## Calculated minimum direct gap and electronic permittivity of crystals that contain caesium

Listed below are the minimum direct gap and electronic permittivity of 8 crystals that contain caesium, as calculated with PBEsol in ABINIT. Unlike the other columns, the mean atomic mass was not calculated but taken from the formula.

| crystal | minimum direct gap (eV) | electronic relative permittivity | mean atomic mass (u) |
|---|---|---|---|
| Cs2AgSbCl6 (Fm-3m) | 2.26 | 4.854 | 71 |
| Cs2AgBiCl6 (Fm-3m) | 2.65 | 4.476 | 80 |
| CsBr (rock salt) | 4.30 | 2.657 | 106 |
| Cs2PdC2 (P-3m1) | 1.72 | 5.420 | 79 |
| Cs4SnS4 (P-43m) | 2.31 | 3.868 | 87 |
| CsCl (rock salt) | 4.95 | 2.504 | 84 |
| Cs2LiBiBr6 (Fm-3m) | 3.23 | 4.000 | 96 |
| CsBr (CsCl type) | 4.40 | 3.196 | 106 |

Sorting by minimum direct gap brings out a trend: the electronic permittivity is mostly lower where the minimum direct gap is larger, even if not in every case. Against this tendency, Cs2AgBiCl6 has a larger minimum direct gap than Cs4SnS4 (2.65 eV against 2.31 eV) but a higher electronic permittivity (4.476 against 3.868). Of all entries, Cs2PdC2 has the highest electronic permittivity (5.420) and CsCl the lowest (2.504). Averaged over the 3 crystals that contain bromine, the electronic permittivity is 3.284, against 4.224 for the rest.